Calculated mean nearest-neighbour distance and layer spacing for sheets that contain copper

Below are the mean nearest-neighbour distance and layer spacing of 11 sheets that contain copper. The calculations used PBE+D3(BJ) as implemented in the unnamed code.

```
crystal        form  mean nearest-neighbour distance (Å)  layer spacing (Å)
CuC2S2N2   2 layers                                1.406             5.9574
CuSnO2     3 layers                                2.021             4.3400
CuSn3O4    2 layers                                2.073             4.7306
Cu2WS4     4 layers                                2.261             5.0795
Cu2WP2Cl2  3 layers                                2.274             5.0832
CuCl2      4 layers                                2.282             5.7066
Cu2TeS     2 layers                                2.372             5.5727
CuBr2      3 layers                                2.415             5.9023
ZnCuAsBr   2 layers                                2.420             7.0098
Cu2TeSe    2 layers                                2.482             6.4912
Ni2CuI6    2 layers                                2.694             6.4753
```

The mean nearest-neighbour distance is largest for Ni2CuI6, at 2.694 Å, and smallest for CuC2S2N2, at 1.406 Å. Crystals with a larger mean nearest-neighbour distance mostly have a larger layer spacing as well. Cu2WP2Cl2 and CuC2S2N2 run counter to this tendency. The mean nearest-neighbour distance of Cu2WP2Cl2 (2.274 Å) exceeds that of CuC2S2N2 (1.406 Å), whereas the layer spacing of Cu2WP2Cl2 (5.0832 Å) is smaller than that of CuC2S2N2 (5.9574 Å).